### Formation energy and mean nearest-neighbour distance of crystals that contain gallium

Calculated values (PBEsol, VASP) of the formation energy and mean nearest-neighbour distance for 18 crystals that contain gallium follow.

| crystal | structure | formation energy (eV/atom) | mean nearest-neighbour distance (Å) |
|---|---|---|---|
| Ga2In4Sb5As | P3m1 | -0.08 | 2.6878 |
| Y3AlGa3InN8 | C222 | -0.82 | 2.0657 |
| GaSi | I-4m2 | 0.20 | 2.5769 |
| AlGa3Ag4Se8 | C2 | -0.45 | 2.4628 |
| Sc2Al2GaAs5 | Imm2 | -0.53 | 2.4906 |
| AlGaS5 | I-4 | -0.52 | 2.3055 |
| AlGa2P2N | Imm2 | -0.45 | 2.1592 |
| Al3GaSb3P | Cm | -0.17 | 2.5193 |
| AlGaIn2S6 | P1 | -0.70 | 2.2777 |
| AlGa5Sb6 | R3 | -0.11 | 2.6456 |
| GaAs | rock salt | -0.05 | 2.6530 |
| V3Ga3N8 | P-6 | -0.57 | 1.7904 |
| Ga4Ag | Ccce | 0.02 | 2.6138 |
| GaAuO2 | R-3m | -1.25 | 2.0179 |
| GaInAs2 | Pm | -0.23 | 2.5070 |
| Al3GaO6 | R3 | -2.85 | 1.8731 |
| Ga3InSb2P6 | P-4m2 | 0.03 | 2.4386 |
| Ga7Sb6As | R3m | -0.13 | 2.6019 |

Mean nearest-neighbour distance ranges from 1.7904 Å for V3Ga3N8 to 2.6878 Å for Ga2In4Sb5As. Crystals with a larger mean nearest-neighbour distance mostly have a higher formation energy as well. Compare Ga7Sb6As with Ga3InSb2P6: mean nearest-neighbour distance 2.6019 Å against 2.4386 Å, formation energy -0.13 eV/atom against 0.03 eV/atom. The mean nearest-neighbour distance of Ga7Sb6As is larger, yet its formation energy is lower.